Calculations with LDA in CP2K gave the density and mean nearest-neighbour distance of 9 crystals of space group P3m1. The table shows the results. The column for mean atomic mass does not come from the calculations. It is taken from the formula.

| crystal | density (g/cm³) | mean nearest-neighbour distance (Å) | mean atomic mass (u) |
|---|---|---|---|
| Al2GaB3N6 | 4.1 | 1.65 | 20 |
| MgCoO2 | 4.2 | 1.93 | 29 |
| Ga2InB3As6 | 6.2 | 2.26 | 61 |
| Al3Sb2N | 4.3 | 2.26 | 56 |
| Ni3Si5P | 5.0 | 2.31 | 39 |
| Si5Ge11 | 4.6 | 2.38 | 59 |
| Mo2TeSe2S | 7.0 | 2.51 | 85 |
| ZnPb2SeS2 | 7.7 | 2.68 | 104 |
| InGe2BiTe5 | 7.1 | 2.94 | 123 |

The density and the mean atomic mass tend to rise together. A higher density usually goes with a higher mean atomic mass. An exception is Ni3Si5P. Its density of 5.0 g/cm³ is higher than the 4.3 g/cm³ of Al3Sb2N. Its mean atomic mass of 39 u is lower than the 56 u of Al3Sb2N. The atoms of Al3Sb2N are heavier than those of Ni3Si5P. They also take up more room, 21.6 Å³ per atom against 12.8 Å³. This is why Al3Sb2N is still the less dense crystal.